**Computed values of band gaps in crystals of space group Imm2**

VASP was used with HSEsol to calculate band gaps. The calculations cover 15 crystals of space group Imm2. The table below gives the results. Structure relaxation was done in a separate step with PBE. Mean atomic masses are taken from the chemical formulas. They are not outputs of the calculations.

```
crystal     mean atomic mass (u)  band gap (eV)
SrHfAl2O6                     42            5.5
SrZrAl2O6                     33            5.1
ZrTiPb2O6                     65            3.9
SrTiAl2O6                     29            3.7
SrAl2SnO6                     36            2.7
Cu3I2Br                       87            2.3
Na2Bi2SO3                     68            2.1
MgZn4Te4Se                    88            2.0
Al3Sb2As                      67            1.7
Al2InAs3                      66            1.6
MgCd4Te5                     111            1.6
Cs2SnI4Br2                   117            1.3
Cd4HgTe5                     129            0.9
AlGa2Sb3                      89            0.9
Si2Ge3Sn                      65            0.6
```

Sorting by band gap gives a rough picture of the mean atomic mass. Crystals with a larger band gap mostly have a lower mean atomic mass. Compare MgZn4Te4Se with Si2Ge3Sn. The band gap is 2.0 eV for MgZn4Te4Se and 0.6 eV for Si2Ge3Sn, so it is larger for MgZn4Te4Se. The mean atomic mass is 88 u for MgZn4Te4Se and 65 u for Si2Ge3Sn, which is higher for MgZn4Te4Se. Another exception is SrHfAl2O6 compared with SrTiAl2O6. SrHfAl2O6 has the larger band gap, at 5.5 eV against 3.7 eV. Its mean atomic mass is nonetheless higher, at 42 u against 29 u.